### Crystals that contain cobalt: density and elastic constant C33

What follows is a table of density and elastic constant C33 for 19 crystals that contain cobalt, computed with EAM in LAMMPS 22 Jul 2025.

| crystal | density (g/cm³) | C33 (GPa) |
|---|---|---|
| Ti2CoCu (P4/nmm) | 6.24 | 134 |
| CoNiCuMo (I-4m2) | 9.35 | 179 |
| Co3NiCu5Pt (P4mm) | 10.64 | 194 |
| Fe2Co2Ni3Pt (P4mm) | 10.94 | 196 |
| FeCoNi2 (P4/mmm) | 8.65 | 197 |
| FeCo3Ni3Pt (P4mm) | 11.05 | 199 |
| FeCo2Pt (P4/mmm) | 12.90 | 202 |
| CoCu5Ag2 (P3m1) | 9.17 | 213 |
| Fe2Co2NiPt (P4/mmm) | 11.60 | 226 |
| CoNi3 (P4/mmm) | 8.79 | 229 |
| CoNi2Pd (P3m1) | 9.65 | 245 |
| Co3PdPt2 (P4/mmm) | 14.38 | 247 |
| Fe3Co4Pt (P4/mmm) | 10.91 | 255 |
| CoCuPt2 (I-4m2) | 16.57 | 258 |
| FeCo2Pd (P-6m2) | 9.45 | 261 |
| Co2NiPd (R-3m) | 9.62 | 277 |
| CoNi4Pd8Pt3 (R3m) | 13.01 | 294 |
| FeCo2Ni (R-3m) | 8.65 | 305 |
| Co5Pd (P-3m1) | 9.34 | 321 |

The density is highest for CoCuPt2 (16.57 g/cm³) and lowest for Ti2CoCu (6.24 g/cm³). If you sort the crystals by density, the elastic constant C33 jumps around without any clear trend.

A similar density does not guarantee a similar elastic constant C33. CoNiCuMo and FeCo2Pd sit at 9.35 g/cm³ and 9.45 g/cm³, yet their elastic constant C33 values are 179 GPa and 261 GPa. The 9 crystals that contain platinum have a mean density of 12.44 g/cm³, the others one of 8.89 g/cm³.